# A table of maximum gap near the Fermi level and defect formation energy for sulfur vacancies in crystals that contain sulfur

What follows is a table of 11 sulfur vacancies in crystals that contain sulfur together with their maximum gap near the Fermi level and defect formation energy. The values are not measured but calculated, using PBE as implemented in Quantum ESPRESSO 7.5.

| crystal | crystal structure | defect | max. gap near the Fermi level (eV) | defect formation energy (eV) |
|---|---|---|---|---|
| KInP2S7 | C2 | S vacancy (site 2 of 4), cell of 32 atoms | 1.8 | 0.9 |
| SnS2 | – | S vacancy, sheet, cell of 35 atoms | 0.7 | 0.9 |
| Sn2SeS3 | Imm2 | S vacancy (site 2 of 3), cell of 23 atoms | 0.4 | 1.2 |
| Cd4HgS5 | R3m | S vacancy (site 2 of 5), cell of 29 atoms | 1.3 | 1.3 |
| Zn2Cd4SeS5 | Cm | S vacancy (site 3 of 5), cell of 23 atoms | 1.4 | 2.4 |
| Cd6Te2SeS3 | P3m1 | S vacancy (site 1 of 3), cell of 35 atoms | 0.3 | 2.5 |
| Zn5CdS6 | P3m1 | S vacancy (site 3 of 6), cell of 35 atoms | 1.4 | 3.1 |
| MgZn2CdS4 | Pm | S vacancy (next to 1 Cd, 2 Mg and 1 Zn), cell of 31 atoms | 2.0 | 3.3 |
| Zn3Se2S | P3m1 | S vacancy, cell of 23 atoms | 1.1 | 3.5 |
| MgMnS2 | Cm | S vacancy (next to 3 Mg and 2 Mn), cell of 31 atoms | 0.4 | 3.6 |
| Mg2SeS | R3m | S vacancy (site 2 of 2), cell of 31 atoms | 1.5 | 4.4 |

The maximum gaps near the Fermi level range from 0.3 eV for the S vacancy in Cd6Te2SeS3 up to 2.0 eV for the S vacancy in MgZn2CdS4. If one sets the defect formation energy against the maximum gap near the Fermi level, no consistent pattern emerges for these crystals. Only neutral defects are treated, and each energy is for atoms exchanged with the pure elements.